# Crystals that contain boron: formation energy, volume per atom and density

Table contents: formation energy, volume per atom and density of 8 crystals that contain boron, from PET-MAD-S 1.6 calculations performed with UPET.

```
crystal	structure	formation energy (eV/atom)	volume per atom (Å³)	density (g/cm³)
InBPN	Cm	0.0442	13.5	5.25
Al4GaBN6	Cm	-1.2604	9.8	3.85
AlInB2Sb4	P-4m2	0.2498	24.5	5.51
Mo3B2	P4/mbm	-0.4015	11.4	8.99
ScRh3B	Pm-3m	-0.8043	13.7	8.81
Ga2B3As2N3	Cm	-0.2124	11.0	5.51
AlBSb2	P-4m2	0.2115	23.5	4.97
B2SbP3	P3m1	-0.0672	16.0	4.08
```

- In most cases the formation energy is higher where the volume per atom is larger.
- Compared with Ga2B3As2N3, ScRh3B has a larger volume per atom (13.7 Å³ against 11.0 Å³), while its formation energy is lower (-0.8043 eV/atom against -0.2124 eV/atom).
- Mean volume per atom: 21.3 Å³ for the 3 crystals that contain antimony, 11.9 Å³ for the rest.